Calculated maximum zone-centre phonon frequency without LO shift, Grüneisen parameter and entropy at 298 K for crystals that contain sulfur

Below are 7 crystals that contain sulfur with their maximum zone-centre phonon frequency without LO shift, Grüneisen parameter and entropy at 298 K, all computed at the PBEsol level using Quantum ESPRESSO.

\begin{tabular}{lrrr}
\hline
crystal & max. phonon at Γ, no LO shift (cm⁻¹) & Grüneisen parameter at 300 K & entropy at 298 K (J/(K·mol of atoms)) \\
\hline
PbSnS2 (R-3m) & 227.7 & 2.318 & 43 \\
CdZnS2 (R3m) & 324.9 & 0.676 & 33 \\
MgS (P4\_2/mnm) & 363.8 & 0.344 & 26 \\
HfS (WC type) & 321.4 & 1.501 & 26 \\
SiS2 (P3\_221) & 535.0 & 0.726 & 26 \\
ZrSiS (P4/nmm) & 364.9 & 1.504 & 22 \\
Al2S3 (R-3c) & 410.3 & 1.231 & 21 \\
\hline
\end{tabular}

In this set, the maximum zone-centre phonon frequency without LO shift is highest for SiS2 (535.0 cm⁻¹) and lowest for PbSnS2 (227.7 cm⁻¹). Crystals with a higher maximum zone-centre phonon frequency without LO shift tend to have a lower entropy at 298 K. SiS2 runs against this trend: its maximum zone-centre phonon frequency without LO shift is higher than that of ZrSiS (535.0 cm⁻¹ against 364.9 cm⁻¹), yet its entropy at 298 K, at 26 J/(K·mol of atoms), is higher than the 22 J/(K·mol of atoms) of ZrSiS.